**Computed elastic constant C11 and Young's modulus for crystals of space group P-6m2 that contain nitrogen**

We consider 11 crystals of space group P-6m2 that contain nitrogen. Their elastic constant C11 and Young's modulus were calculated at the PET-MAD-S 1.6 level with UPET and are listed in the table. Only the mean atomic mass is not a computed quantity here, as it is determined by the formula.

<table>
<tr><th>crystal</th><th>C11 (GPa)</th><th>mean atomic mass (u)</th><th>Young's modulus (GPa)</th></tr>
<tr><td>YNbSeN2</td><td>220.53</td><td>57.76</td><td>135</td></tr>
<tr><td>HfTi5N6</td><td>536.75</td><td>41.82</td><td>453</td></tr>
<tr><td>TaV2N3</td><td>608.32</td><td>54.14</td><td>586</td></tr>
<tr><td>TiW2CN2</td><td>499.25</td><td>75.93</td><td>476</td></tr>
<tr><td>TaMoN2</td><td>431.14</td><td>76.23</td><td>346</td></tr>
<tr><td>Ga2CuSnN4</td><td>315.78</td><td>47.22</td><td>183</td></tr>
<tr><td>Al2CuSiN4</td><td>375.12</td><td>25.20</td><td>232</td></tr>
<tr><td>Zr2TiNbN4</td><td>487.78</td><td>47.41</td><td>428</td></tr>
<tr><td>Hf2Mo2CN3</td><td>448.65</td><td>75.36</td><td>427</td></tr>
<tr><td>Sc2TaNbN4</td><td>501.91</td><td>52.47</td><td>447</td></tr>
<tr><td>VWN2</td><td>541.32</td><td>65.70</td><td>450</td></tr>
</table>

Of all entries, TaV2N3 shows the highest Young's modulus and YNbSeN2 the lowest, at 586 GPa and 135 GPa respectively. As a rule, though not without exceptions, the crystals with the higher elastic constants C11 also show the higher Young's moduli. VWN2 runs against this trend. Its elastic constant C11 is higher than that of TiW2CN2 (541.32 GPa against 499.25 GPa), yet its Young's modulus is lower (450 GPa against 476 GPa).

The calculations say nothing about whether all of these crystals can be made, and several of them exist so far only on paper.